The entries in the table are the density of states near the Fermi level, net spin moment per atom and work function of 10 films that contain manganese, computed with RPBE in SIESTA 5.4.2. The crystal structures used here had been relaxed beforehand with PBE.

\begin{tabular}{lrrrrr}
\hline
crystal & crystal structure & film & DOS within 0.2 eV of the Fermi level (states/eV per atom) & net moment per atom (μB) & work function (eV) \\
\hline
MnZnPd2(110) & Pmmm & 4.5 Å & 0.39 & 1.15 & 4.17 \\
Mn3CdTe4(10-10) & P-3m1 & 3.7 Å & 0.47 & 1.56 & 4.34 \\
MnBe3B2(111) & – & 11 Å, Mn at the surface & 0.51 & 0.51 & 3.11 \\
YMnAs2(100) & P4/nmm & 7.7 Å & 0.54 & 0.57 & 3.45 \\
MnSi(001) & P2\_13 & 4.5 Å & 0.61 & 1.17 & 4.12 \\
LaMnSi2(001) & Cmcm & 8.1 Å & 0.64 & 0.62 & 3.17 \\
MnNi2Sn(110) & Heusler & 8.6 Å & 0.64 & 1.11 & 4.06 \\
CaMnSi(100) & P4/nmm & 3.9 Å & 0.69 & 1.18 & 1.69 \\
MnPt3(111) & Cu3Au type & 11.3 Å & 0.88 & 1.14 & 4.88 \\
MnFeCo5(100) & – & 8 Å, Mn at the surface & 1.10 & 2.19 & 3.42 \\
\hline
\end{tabular}

The density of states near the Fermi level does not follow the work function in any recognisable way here. Among the entries, 3 crystals contain silicon. Their work function averages 2.99 eV, while the others average 3.92 eV.